Median optical transition energy, effective electron mass and refractive index at 589 nm in a set of crystals of two elements

The table below lists the median optical transition energy, effective electron mass and refractive index at 589 nm of 6 crystals of two elements, as calculated with r2SCAN+D3(BJ) in VASP 6.6.1.

| crystal | median optical transition energy (eV) | electron mass (mₑ) | refractive index at 589 nm |
|---|---|---|---|
| RuO4 (C2/c) | 4.7 | 2.37 | 2.860 |
| AuCl3 (P2_1/c) | 4.5 | 1.99 | 2.879 |
| ZrS2 (CdI2 type) | 4.6 | 0.67 | 4.096 |
| MoSe2 (P6_3/mmc) | 3.8 | 0.58 | 4.791 |
| SnS2 (P6_3mc) | 5.9 | 0.40 | 3.042 |
| SiS2 (CdI2 type) | 6.9 | 0.38 | 2.823 |

A higher refractive index at 589 nm is usually accompanied by a lower median optical transition energy in this table. Not every pair follows the trend. ZrS2, whose refractive index at 589 nm is higher than that of AuCl3 (4.096 versus 2.879), has a median optical transition energy of 4.6 eV, which is higher than the 4.5 eV found for AuCl3. Averaged over the 3 crystals that contain sulfur, the median optical transition energy is 5.8 eV. For the remaining crystals the average is 4.3 eV.